# Density and volume per atom across crystals that contain carbon

We run PBE calculations in VASP on 10 crystals that contain carbon and collect their density and volume per atom in the table below.

| crystal | structure | density (g/cm³) | volume per atom (Å³) |
|---|---|---|---|
| B3C | Cu3Au type | 3 | 6.15 |
| SiC2F | P6/mmm | 3 | 10.34 |
| PC5 | P-31m | 2 | 11.36 |
| AlC | wurtzite | 3 | 11.56 |
| HfC | rock salt | 13 | 12.54 |
| Ti3C | Cu3Au type | 5 | 12.75 |
| Pt2C | P4_2/mnm | 17 | 13.40 |
| W5C | I4/m | 18 | 14.55 |
| Zr2Si2C | P-4m2 | 5 | 15.26 |
| SmGaC | P4mm | 6 | 20.25 |

The table shows a clear tendency. Crystals whose volume per atom is larger mostly have a density that is higher too. Take Zr2Si2C and HfC. The volume per atom of Zr2Si2C is larger, 15.26 Å³ against 12.54 Å³, but its density, 5 g/cm³, is lower than that of HfC, 13 g/cm³. Density is the mean atomic mass divided by the volume per atom. With the mass in u and the volume in Å³, we multiply by 1.6605 to get g/cm³. If we scan the density column, W5C comes out on top and PC5 ends up at the bottom. Compare HfC and Ti3C. Their volume per atom is nearly equal (12.54 Å³ and 12.75 Å³), while their density is clearly apart (13 g/cm³ and 5 g/cm³).